We begin with a table of 9 crystals of 5 elements, giving the density and Poisson's ratio of each as calculated with LDA in the program VASP.

```
crystal               density (g/cm³)  Poisson's ratio
YScGaInN4 (P2/m)                 6.64            0.319
AlGaIn2Sb2As2 (Pmm2)             5.38            0.288
AlGaIn2Sb3As (Pmm2)              5.42            0.287
AlGaIn2SbAs3 (Pm)                5.34            0.285
AlGaIn2SbAs3 (Pmm2)              5.34            0.282
BaSrZrTiO6 (Pmm2)                5.83            0.266
Ba2ScGaO4F2 (I4/mmm)             6.27            0.266
BaSrZrSnO6 (F-43m)               6.41            0.261
BaSr2Al3Si3H3 (R3)               3.58            0.194
```

No crystal in the table exceeds the density of YScGaInN4, which is 6.64 g/cm³, and none falls below that of BaSr2Al3Si3H3, which is 3.58 g/cm³. No clear tendency links the densities to the Poisson's ratios of these crystals. Taking the 5 crystals that contain aluminium on their own, we find a mean density of 5.01 g/cm³. For the remainder the mean is 6.29 g/cm³.